## Crystals of space group Fm-3m that contain oxygen: linear thermal expansion coefficient at 300 K, lattice parameter a and minimum optical phonon frequency

Below are PET-OMAD-S results for 6 crystals of space group Fm-3m that contain oxygen. The calculations were run in UPET 0.3.1 and give the linear thermal expansion coefficient at 300 K, lattice parameter a and minimum optical phonon frequency of each crystal.

| crystal | linear thermal expansion at 300 K (×10⁻⁶/K) | a (Å) | min. optical phonon at Γ (cm⁻¹) |
|---|---|---|---|
| Ba2ZnTeO6 | 14 | 8.1803 | 78 |
| Ba2ZrTiO6 | 10 | 8.1493 | 114 |
| Ba2HfTiO6 | 9 | 8.1208 | 117 |
| Ba2TiSnO6 | 10 | 8.1004 | 118 |
| Ba2ZnWO6 | 11 | 8.0971 | 104 |
| Ba2TiNbO6 | 9 | 8.0591 | 121 |

There is an inverse tendency between linear thermal expansion coefficient at 300 K and minimum optical phonon frequency. Crystals with a larger linear thermal expansion coefficient at 300 K mostly show a lower minimum optical phonon frequency. Ba2TiSnO6 and Ba2HfTiO6 run against this trend. Ba2TiSnO6 has the larger linear thermal expansion coefficient at 300 K (10 ×10⁻⁶/K against 9 ×10⁻⁶/K). Yet its minimum optical phonon frequency is higher, at 118 cm⁻¹ against 117 cm⁻¹.